Computed mean nearest-neighbour distance, density and formation energy of crystals of space group Pm

For 16 crystals of space group Pm, the mean nearest-neighbour distance, density and formation energy given here were computed with rev-vdW-DF2, using CP2K 2026.2. The mean atomic mass in the table is not a calculated result but follows directly from the chemical formula.

| crystal | mean atomic mass (u) | mean nearest-neighbour distance (Å) | density (g/cm³) | formation energy (eV/atom) |
|---|---|---|---|---|
| Pb4Te2SeS | 149.4 | 3.04 | 7.561 | -0.50 |
| Cs4Sn4Br5Cl7 | 82.7 | 2.99 | 3.947 | -1.61 |
| HfTiSn2Se3S5 | 71.7 | 2.55 | 5.097 | -0.91 |
| NbMoSe2S2 | 68.5 | 2.47 | 5.661 | -0.97 |
| NbMo3SeS7 | 57.0 | 2.44 | 5.050 | -1.04 |
| ZrPtAs2Br2 | 99.3 | 2.64 | 7.047 | -0.74 |
| Ti5Pt3Si8 | 65.6 | 2.48 | 7.239 | -0.55 |
| TiSnSe2S2 | 64.8 | 2.52 | 4.578 | -0.77 |
| NbWSe2S2 | 83.1 | 2.47 | 6.849 | -0.93 |
| ReMoS4 | 68.4 | 2.40 | 6.384 | -0.76 |
| Ta5Pt3Si8 | 107.2 | 2.49 | 11.638 | -0.33 |
| CsSrBr2Cl | 83.2 | 3.10 | 3.430 | -2.35 |
| Nb2WMoSe4S4 | 75.8 | 2.47 | 6.256 | -0.94 |
| GaIn3N4 | 58.8 | 2.08 | 6.508 | -0.13 |
| WMo3S8 | 60.7 | 2.43 | 5.481 | -0.87 |
| WMo3Te7S | 116.4 | 2.72 | 7.480 | -0.22 |

At -0.13 eV/atom, the formation energy of GaIn3N4 is the highest listed, whereas that of CsSrBr2Cl, at -2.35 eV/atom, is the lowest. The formation energy and the density move largely in step, and a higher density is found mostly among the crystals whose formation energy is higher. Among the crystals that break the pattern are TiSnSe2S2 and NbMoSe2S2, where a higher formation energy for TiSnSe2S2 (-0.77 eV/atom against -0.97 eV/atom) goes with a lower density (4.578 g/cm³ against 5.661 g/cm³). GaIn3N4 is also an exception when set beside Pb4Te2SeS, because its formation energy of -0.13 eV/atom is higher than the -0.50 eV/atom of Pb4Te2SeS while its density of 6.508 g/cm³ is lower than the 7.561 g/cm³ of Pb4Te2SeS. Averaged over the 3 crystals that contain bromine, the formation energy is -1.57 eV/atom, against -0.69 eV/atom for the rest. Whether every one of these crystals can be synthesised is not something these calculations reveal, and some are known only as hypothetical structures.